The table lists the density of states near the Fermi level, Fermi velocity and volume per atom of 8 crystals that contain lanthanum. All values were calculated with rev-vdW-DF2 in CP2K.

```
crystal   structure  DOS within 0.2 eV of the Fermi level (states/eV per atom)  mean Fermi velocity (×10⁵ m/s)  volume per atom (Å³)
LaZn      CsCl type                                                      1.024                           4.171                 26.60
LaZrN2         R-3m                                                      0.266                           7.398                 14.66
LaH2       fluorite                                                      0.292                           5.500                 14.96
La2CoNi         R3m                                                      1.102                           2.266                 25.38
LaAg2        P6/mmm                                                      0.908                           4.188                 24.67
LaGa2        P6/mmm                                                      0.512                           5.158                 23.89
LaSe      rock salt                                                      0.532                           8.047                 28.41
LaPd3    Cu3Au type                                                      0.249                           7.445                 18.85
```

Of all entries, the volume per atom of LaSe is largest (28.41 Å³). That of LaZrN2 is smallest (14.66 Å³). In most cases, a larger volume per atom goes with a higher density of states near the Fermi level. Exceptions may occur. LaSe is an exception. Its volume per atom is larger than that of La2CoNi (28.41 Å³ against 25.38 Å³). Yet its density of states near the Fermi level, 0.532 states/eV per atom, is lower than that of La2CoNi, 1.102 states/eV per atom.